Calculations with SCAN in VASP 6.6.1 gave the band gap and effective electron mass shown here. The table contains 8 crystals of four elements. A prior relaxation with r2SCAN provided the structures for these calculations. The mean atomic mass is not a result of the calculations. It follows from the formula.

\begin{tabular}{lrrrr}
\hline
crystal & structure & band gap (eV) & mean atomic mass (u) & electron mass (mₑ) \\
\hline
HfSi3Ge2N8 & Pm & 3.00 & 37.1 & 0.39 \\
AlGa2InO6 & Cm & 2.59 & 37.7 & 0.28 \\
SrCaZr2O6 & P4/mmm & 3.88 & 40.6 & 0.52 \\
AlIn3Cu4O8 & P2/m & 0.85 & 47.1 & 0.51 \\
Sr2TiPbO6 & P4/mmm & 0.54 & 52.6 & 0.22 \\
LaScBr4Cl2 & Pm & 2.79 & 71.8 & 1.96 \\
Cd3TeSeS & Cm & 0.84 & 96.0 & 0.10 \\
CdPbTeS & R3m & 0.41 & 119.8 & 0.19 \\
\hline
\end{tabular}

The effective electron mass mostly rises with the band gap. Crystals with a larger band gap usually show a larger effective electron mass. HfSi3Ge2N8 and AlIn3Cu4O8 form an exception. The band gap of HfSi3Ge2N8 is 3.00 eV, against 0.85 eV for AlIn3Cu4O8. The effective electron mass of HfSi3Ge2N8 is 0.39 mₑ, which is smaller than the 0.51 mₑ of AlIn3Cu4O8. The effective electron mass ranges from 0.10 mₑ for Cd3TeSeS to 1.96 mₑ for LaScBr4Cl2.